This table holds calculated outward shift of the neighbours and defect formation energy for 15 selenium vacancies in crystals that contain selenium. The method was PET-MAD-S 1.6+D3(BJ), run in UPET.

\begin{tabular}{lrrrr}
\hline
crystal & crystal structure & defect & mean outward shift of neighbours (Å) & defect formation energy (eV) \\
\hline
Na3SbSe4 & I-43m & Se vacancy, cell of 31 atoms & -0.33 & 0.83 \\
SnSe2 & CdI2 type & Se vacancy, cell of 26 atoms & 0.29 & 1.43 \\
Sb2SeSI2 & P2\_1/m & Se vacancy, cell of 23 atoms & -0.19 & 1.51 \\
Bi2Sb2Te3Se3 & – & Se vacancy (site 2 of 3), sheet, cell of 19 atoms & -0.06 & 1.61 \\
ZrSnSe4 & P-3m1 & Se vacancy (next to 3 Sn), cell of 23 atoms & 0.05 & 1.67 \\
BiSb3Te3Se3 & R3m & Se vacancy (site 2 of 3), cell of 29 atoms & -0.05 & 1.78 \\
Sn3Se2S4 & – & Se vacancy, sheet, cell of 26 atoms & 0.09 & 1.81 \\
NaCuSe & Cmme & Se vacancy, +0.8\% biaxial strain in the (110) plane, cell of 23 atoms & -0.27 & 3.28 \\
WMo3Se4S4 & Cm & Se vacancy (site 2 of 4), cell of 23 atoms & 0.00 & 3.29 \\
W2Se3S & Pmn2\_1 & Se vacancy (site 2 of 3), cell of 23 atoms & -0.09 & 3.33 \\
W3MoSe7S & P3m1 & Se vacancy (site 4 of 7), cell of 35 atoms & -0.03 & 3.40 \\
Ga7InSe7S & P3m1 & Se vacancy (site 4 of 7), cell of 47 atoms & -0.31 & 3.40 \\
Zn2SeS & R3m & Se vacancy, cell of 27 atoms & -0.34 & 3.51 \\
Ga5In3Te3Se5 & P3m1 & Se vacancy (site 1 of 5), cell of 47 atoms & -0.10 & 3.59 \\
Hf4TiSe10 & P-3m1 & Se vacancy (site 5 of 5), cell of 44 atoms & 0.26 & 3.77 \\
\hline
\end{tabular}

There is no clear link between outward shift of the neighbours and defect formation energy in this table. 3 crystals in the table contain tin. Their mean outward shift of the neighbours is 0.14 Å. The rest average −0.13 Å.

We treat neutral defects only. Their energies refer to exchange of atoms with the pure elements.